We collect here the density of states near the Fermi level and maximum atomic spin moment of 8 films that contain nickel. PBE calculations in VASP provide every value.

| crystal | crystal structure | film | DOS within 0.2 eV of the Fermi level (states/eV per atom) | max. spin moment of an atom (μB) |
|---|---|---|---|---|
| Ni3Pt(001) | C2/c | 3.7 Å | 1.635 | 0.8 |
| Ni2Pt(010) | P2_1/m | 5.3 Å | 1.921 | 0.9 |
| NiPd(100) | C2/m | 8.7 Å | 1.633 | 0.9 |
| NiPdPt2(110) | Pmmm | 6.7 Å | 1.769 | 0.9 |
| AlCoNi3Pt(100) | – | 13 Å, Al at the surface | 1.146 | 1.8 |
| FeCoNi2B2(110) | Fmm2 | 3.6 Å | 0.830 | 2.6 |
| Fe2Ni3(001) | Immm | 19.0 Å | 0.950 | 2.7 |
| Fe5Ni7Ru2(001) | – | 9 Å, Ru at the surface | 1.272 | 2.8 |

Of all entries, Fe5Ni7Ru2(001) shows the largest maximum atomic spin moment (2.8 μB), while Ni3Pt(001) shows the smallest (0.8 μB). As a rule, the crystals with the higher density of states near the Fermi level show the smaller maximum atomic spin moment. Compare Ni2Pt(010) with Ni3Pt(001): the density of states near the Fermi level of Ni2Pt(010), 1.921 states/eV per atom, exceeds that of Ni3Pt(001), 1.635 states/eV per atom, yet the maximum atomic spin moment of Ni2Pt(010), 0.9 μB, is larger than the 0.8 μB of Ni3Pt(001).